Single layers that contain nitrogen, mean nearest-neighbour distance and density of states near the Fermi level from calculation

Table contents: mean nearest-neighbour distance and density of states near the Fermi level of 6 single layers that contain nitrogen, from LDA calculations performed with SIESTA.

```
crystal   mean nearest-neighbour distance (Å)  DOS within 0.2 eV of the Fermi level (states/eV per atom)
MoBiN3                                  1.962                                                       0.09
NbWN2Cl2                                2.162                                                       0.29
WNCl                                    2.169                                                       0.45
WBrN                                    2.223                                                       0.49
WIN                                     2.301                                                       0.57
Bi3N4                                   2.330                                                       0.56
```

A higher density of states near the Fermi level is mostly accompanied by a larger mean nearest-neighbour distance. WIN deviates from this trend: its density of states near the Fermi level (0.57 states/eV per atom) exceeds that of Bi3N4 (0.56 states/eV per atom), yet its mean nearest-neighbour distance (2.301 Å) is smaller than that of Bi3N4 (2.330 Å). WIN has the highest density of states near the Fermi level in the table (0.57 states/eV per atom), and MoBiN3 has the lowest density of states near the Fermi level (0.09 states/eV per atom).